We calculated layer spacing and mean nearest-neighbour distance for 9 sheets that contain tin. The method was LDA, and the program was SIESTA.

| crystal | form | layer spacing (Å) | mean nearest-neighbour distance (Å) |
|---|---|---|---|
| ZnSnSe2 | parallel, Se over Se | 8.41 | 2.557 |
| GeSnSe2S2 | 2 layers | 5.72 | 2.525 |
| InSnBiTe4 | 2 layers | 13.40 | 3.026 |
| PtSnSe2S2 | 3 layers | 5.37 | 2.465 |
| SnO | 2 layers | 4.69 | 2.230 |
| ZrSn2S6 | 2 layers | 5.62 | 2.558 |
| SnBiSbTe4 | turned 180°, Te over Te | 14.90 | 3.060 |
| TiSnSe3S | 3 layers | 5.88 | 2.525 |
| SnSb2Te4 | 2 layers | 13.57 | 3.042 |

Of all entries, SnBiSbTe4 has the largest mean nearest-neighbour distance (3.060 Å). SnO has the smallest (2.230 Å). As a tendency, a larger layer spacing goes with a larger mean nearest-neighbour distance. TiSnSe3S and ZrSn2S6 go against the tendency. The layer spacing is larger for TiSnSe3S, at 5.88 Å against 5.62 Å. Its mean nearest-neighbour distance is still smaller, at 2.525 Å against 2.558 Å.